### Results for crystals that contain yttrium: minimum optical phonon frequency and band gap

This table collects calculated values of minimum optical phonon frequency and band gap for 6 crystals that contain yttrium. The calculations used r2SCAN as implemented in VASP.

| crystal | min. optical phonon at Γ (cm⁻¹) | band gap (eV) |
|---|---|---|
| YAl2N3 (Immm) | -245 | 1.8 |
| YGa2N3 (Immm) | -265 | 1.4 |
| YSc2InN4 (C2/m) | 122 | 1.3 |
| Y2ScGaN4 (P4mm) | -230 | 0.8 |
| YSc4N5 (I4/m) | 202 | 0.4 |
| YRu2Si2 (I4/mmm) | 140 | 0.0 |

Crystals with a larger band gap tend to have a lower minimum optical phonon frequency. One exception is YAl2N3. Its band gap of 1.8 eV exceeds the 1.4 eV of YGa2N3, but its minimum optical phonon frequency (-245 cm⁻¹) is higher than that of YGa2N3 (-265 cm⁻¹). The minimum optical phonon frequency is highest for YSc4N5 (202 cm⁻¹). It is lowest for YGa2N3 (-265 cm⁻¹). The table lists imaginary phonon frequencies as negative numbers. Where such a number appears, the structure is not stable in the form considered.